Record of mean nearest-neighbour distance and density for crystals of space group Imma that contain oxygen

This entry records the mean nearest-neighbour distance and density of 12 crystals of space group Imma that contain oxygen. The values came from MACE-MPA-0+D3(BJ) calculations run in MACE. Mean atomic masses were taken from the formulas, not from the calculations.

| crystal | mean nearest-neighbour distance (Å) | density (g/cm³) | mean atomic mass (u) |
|---|---|---|---|
| ScZnGaO4 | 2.021 | 5.094 | 35 |
| ZnAlGaO4 | 1.944 | 5.311 | 32 |
| LaYI2O2 | 2.655 | 5.753 | 86 |
| InGaZnO4 | 2.036 | 6.319 | 45 |
| SrZrO3 | 2.191 | 5.318 | 45 |
| MgGa2O4 | 1.920 | 5.249 | 33 |
| ScZnAlO4 | 1.967 | 4.416 | 29 |
| MgAlGaO4 | 1.943 | 4.380 | 26 |
| LaAlO3 | 2.019 | 6.491 | 43 |
| SiO2 | 1.614 | 1.782 | 20 |
| CsNbWO6 | 2.085 | 5.810 | 56 |
| LaGaO3 | 2.065 | 7.160 | 51 |

A higher density tended to go with a higher mean atomic mass in this table. Against this tendency, the mean atomic mass of LaAlO3 (43 u) was lower than that of LaYI2O2 (86 u), even though LaAlO3 had the higher density (6.491 g/cm³ against 5.753 g/cm³).

Density is mean atomic mass divided by volume per atom. The atoms of LaYI2O2 were heavier than those of LaAlO3, but they also occupied more space, 24.7 Å³ against 10.9 Å³. The larger volume made LaYI2O2 the less dense crystal. For ZnAlGaO4 and ScZnGaO4 the tendency did not hold either. The density was 5.311 g/cm³ for ZnAlGaO4 and 5.094 g/cm³ for ScZnGaO4, so the density of ZnAlGaO4 was higher. The mean atomic mass was 32 u for ZnAlGaO4 and 35 u for ScZnGaO4, so the mean atomic mass of ZnAlGaO4 was lower. The volume per atom of ScZnGaO4 was 11.4 Å³, that of ZnAlGaO4 10.1 Å³. This larger volume outweighed the heavier atoms of ScZnGaO4, so ScZnGaO4 came out less dense. Density being mean atomic mass over volume per atom, nothing else was needed to explain it. The density of LaYI2O2 (5.753 g/cm³) was close to that of CsNbWO6 (5.810 g/cm³). Their mean atomic mass still differed clearly, at 86 u against 56 u. The 3 crystals that contain lanthanum had a mean density of 6.468 g/cm³. The others had a mean of 4.853 g/cm³. The density was highest for LaGaO3 (7.160 g/cm³) and lowest for SiO2 (1.782 g/cm³).